# Table: lattice parameter c and density for crystals of space group P-3m1 that contain sulfur

Here I collect 6 crystals of space group P-3m1 that contain sulfur together with their lattice parameter c and density. All values come from my own optB88-vdW calculations in VASP.

```
crystal     c (Å)  density (g/cm³)
K3NaS2O8    7.276            2.738
HgPb2SeS2  10.131            8.086
CdPb2SeS2  10.217            7.243
Sn3SeS2    10.240            5.341
Pb3SeS2    10.482            7.637
HfTiS4     11.578            4.693
```

Here density and lattice parameter c do not follow each other in any obvious way.